The band gap, surface energy and electron affinity in the following table were computed in GPAW 26.7.0 with PBE, for 8 films that contain sulfur.

| crystal | crystal structure | film | band gap (eV) | surface energy (J/m²) | electron affinity (eV) |
|---|---|---|---|---|---|
| Mg3Zn3Se5S(010) | Cm | 18.5 Å | 1.954 | 0.4 | 4.03 |
| TaTlS3(010) | Pnma | 7.1 Å | 2.052 | 0.1 | 3.94 |
| ZnS2(001) | Pa-3 | 12.0 Å | 1.377 | 0.2 | 3.80 |
| Co2SbAsS2(001) | P2_1 | 11.5 Å | 0.238 | 0.9 | 4.56 |
| Zn2CdSe2S(010) | Cm | 8.1 Å | 1.768 | 0.3 | 4.04 |
| LiPS3(110) | C2/m | 22.5 Å | 1.924 | 0.0 | 4.50 |
| ZnS(110) | zinc blende | 3.9 Å | 2.804 | 0.3 | 3.33 |
| LiNbS3(11-20) | R3c | 9.5 Å | 1.197 | 0.2 | 5.18 |

On the whole, the electron affinity tends to be smaller where the band gap is larger. Compare Mg3Zn3Se5S(010) and ZnS2(001): the band gap is larger for Mg3Zn3Se5S(010) (1.954 eV, against 1.377 eV), but the electron affinity is larger (4.03 eV, against 3.80 eV). The smallest electron affinity belongs to ZnS(110), at 3.33 eV. The largest belongs to LiNbS3(11-20), at 5.18 eV.